**Screening of films that contain titanium: surface energy, density of states near the Fermi level and mean nearest-neighbour distance**

The 10 films that contain titanium considered here were each calculated with PBE, using VASP 6.6.1, and their surface energy, density of states near the Fermi level and mean nearest-neighbour distance are collected in the table.

| crystal | crystal structure | film | surface energy (J/m²) | DOS within 0.2 eV of the Fermi level (states/eV per atom) | mean nearest-neighbour distance (Å) |
|---|---|---|---|---|---|
| TiWO4(100) | I-4m2 | 7.9 Å | 0.80 | 0.15 | 1.9012 |
| TiS(10-10) | NiAs type | 8.5 Å | 1.07 | 1.23 | 2.3998 |
| TiPtSiGe(100) | Pmn2_1 | 5.5 Å | 1.50 | 0.83 | 2.4918 |
| Ti3Al2Ga(001) | P2/m | 20.8 Å | 1.72 | 1.02 | 2.7873 |
| TiCoAuMo(110) | P4mm | 6.7 Å | 1.79 | 1.31 | 2.5450 |
| TiPt(100) | Pmma | 9.3 Å | 1.80 | 1.24 | 2.6785 |
| TiO(10-10) | P-62m | 16.0 Å | 1.89 | 0.46 | 2.0232 |
| TiVSi4(010) | Amm2 | 5.2 Å | 1.89 | 0.75 | 2.4762 |
| Ti2CN(11-20) | R-3m | 9.1 Å | 3.15 | 0.47 | 2.0623 |
| TiVC2(10-10) | R-3m | 4.3 Å | 3.79 | 0.64 | 1.9624 |

Ti3Al2Ga(001) shows the largest mean nearest-neighbour distance in the set, 2.7873 Å, while the smallest mean nearest-neighbour distance, 1.9012 Å, is found for TiWO4(100). Crystals with a larger mean nearest-neighbour distance tend to have a higher density of states near the Fermi level as well, although the trend is not without exceptions. One departure from the trend concerns TiPtSiGe(100) and TiS(10-10). With 2.4918 Å against 2.3998 Å, TiPtSiGe(100) has the larger mean nearest-neighbour distance, but its density of states near the Fermi level (0.83 states/eV per atom) is lower than that of TiS(10-10) (1.23 states/eV per atom).